Calculated minimum direct gap and volume per atom for crystals of space group P3m1

Here we look at 13 crystals of space group P3m1. Their minimum direct gap and volume per atom were calculated with optB86b-vdW, using VASP, and are given in the table. We did not need any calculation for the mean atomic mass, because it comes straight from the formula. Whether all of these crystals can be made is not something these calculations answer, and a few exist only on paper.

| crystal | minimum direct gap (eV) | volume per atom (Å³) | mean atomic mass (u) |
|---|---|---|---|
| ZnPbSe2 | 1.320 | 29.755 | 107.6 |
| ZnPbS2 | 1.469 | 26.021 | 84.2 |
| ZrSeS | 0.648 | 24.140 | 67.4 |
| Al6SbAs3P2 | 0.491 | 23.347 | 47.5 |
| Ga3AlAs4 | 0.460 | 23.240 | 67.0 |
| Hf3Se2S4 | 1.314 | 22.956 | 91.3 |
| W2TeSe2S | 0.849 | 21.009 | 114.2 |
| AlGa3P4 | 1.447 | 20.526 | 45.0 |
| Mo2Se3S | 1.159 | 19.795 | 76.8 |
| AlBSbP | 1.132 | 19.645 | 47.6 |
| TiSiC2 | 0.944 | 11.743 | 25.0 |
| GaAlN2 | 2.813 | 11.053 | 31.2 |
| AlBN2 | 5.038 | 8.301 | 16.5 |

Of all the crystals in the table, ZnPbSe2 has the largest volume per atom (29.755 Å³) and AlBN2 the smallest (8.301 Å³). Most of the time, the crystals whose volume per atom is larger are also the ones whose mean atomic mass is higher.

This does not hold for ZrSeS and W2TeSe2S, though: the volume per atom of ZrSeS is larger (24.140 Å³ compared with 21.009 Å³), yet its mean atomic mass is lower than that of W2TeSe2S (67.4 u compared with 114.2 u). On average, the volume per atom is 23.531 Å³ for the 5 crystals that contain selenium and 17.985 Å³ for the rest. Although Al6SbAs3P2 and Hf3Se2S4 are very close in volume per atom, at 23.347 Å³ and 22.956 Å³, their mean atomic masses of 47.5 u and 91.3 u are far apart.